This memo reports minimum direct gap, electron affinity and ionisation energy for 9 films with (11-20) faces. All values come from PBE calculations in GPAW.

| crystal | crystal structure | film | minimum direct gap (eV) | electron affinity (eV) | ionisation energy (eV) |
|---|---|---|---|---|---|
| Ge3Sn(11-20) | R3m | 12.7 Å, H-capped | 0.24 | 4.155 | 4.39 |
| In3SbAsN(11-20) | P3m1 | 8.3 Å | 0.36 | 4.429 | 4.75 |
| Sc2AlInN4(11-20) | P3m1 | 6.9 Å | 1.54 | 2.918 | 4.45 |
| CdTe(11-20) | wurtzite | 9.3 Å | 1.57 | 3.869 | 5.44 |
| MgCdTe2(11-20) | R3m | 9.3 Å | 1.88 | 3.713 | 5.59 |
| RbLaO2(11-20) | R-3m | 3.8 Å | 2.15 | 1.200 | 3.35 |
| AlN(11-20) | wurtzite | 6.3 Å | 2.77 | 3.054 | 5.82 |
| Cs2RbNaI4(11-20) | – | 11 Å, Na at the surface | 3.36 | 2.031 | 5.39 |
| CsMgCl3(11-20) | – | 7 Å, Cl at the surface | 4.75 | 2.018 | 6.77 |

A larger minimum direct gap usually goes with a smaller electron affinity in this set. Compare MgCdTe2(11-20) and Sc2AlInN4(11-20). The minimum direct gap of MgCdTe2(11-20) is larger, 1.88 eV against 1.54 eV, yet its electron affinity of 3.713 eV is larger than the 2.918 eV of Sc2AlInN4(11-20).